Listed here are 6 point defects in crystals that contain arsenic together with their maximum atomic spin moment and maximum shift of a host atom, which were obtained from r2SCAN+D4 calculations in the unnamed code.

| crystal | crystal structure | defect | max. spin moment of an atom (μB) | max. shift of a host atom (Å) |
|---|---|---|---|---|
| NaLiAsPN4 | I-4 | Li vacancy, cell of 31 atoms | 0.10 | 0.1 |
| In4AsPO10 | P1 | In vacancy (site 4 of 4), cell of 31 atoms | 0.09 | 0.9 |
| Cu2AgAsS4 | I-42m | S-on-As antisite, cell of 40 atoms | 0.11 | 0.1 |
| RbAsF6 | R-3 | F vacancy, cell of 23 atoms | 0.12 | 0.2 |
| InAs | zinc blende | As vacancy, cell of 31 atoms | 0.05 | 0.3 |
| Ca2AsH | P4/mmm | H vacancy, cell of 31 atoms | 0.03 | 0.0 |

Among these crystals, the In vacancy in In4AsPO10 has the largest maximum shift of a host atom, 0.9 Å, and the H vacancy in Ca2AsH the smallest maximum shift of a host atom, 0.0 Å. No clear relation between the maximum shift of a host atom and the maximum atomic spin moment is apparent in this table.